Using SIESTA 5.4.2 with AM05, I calculated the longitudinal speed of sound, elastic constant C12 and density of 10 elemental crystals, as listed below.

\begin{tabular}{lrrrr}
\hline
crystal & structure & longitudinal speed of sound (km/s) & C12 (GPa) & density (g/cm³) \\
\hline
Al & fcc & 7.32 & 71.3 & 2.8 \\
Mg & fcc & 5.84 & 32.1 & 1.8 \\
W & bcc & 5.34 & 224.3 & 19.4 \\
Sc & fcc & 5.29 & 46.7 & 3.1 \\
Cu & fcc & 5.25 & 155.3 & 9.4 \\
Pd & fcc & 4.82 & 193.9 & 12.3 \\
Ta & bcc & 4.28 & 169.1 & 17.0 \\
Sn & diamond & 3.58 & 29.5 & 5.5 \\
Hf & fcc & 3.58 & 97.7 & 13.8 \\
Te & P3\_221 & 3.02 & 11.5 & 6.4 \\
\hline
\end{tabular}

Of all the crystals in the table, W came out with the highest elastic constant C12, 224.3 GPa, while Te came out with the lowest elastic constant C12, 11.5 GPa. There was a general tendency for a higher elastic constant C12 to go with a higher density. One exception was Al: its elastic constant C12 was higher than that of Te (71.3 GPa against 11.5 GPa), yet its density was lower (2.8 g/cm³ against 6.4 g/cm³).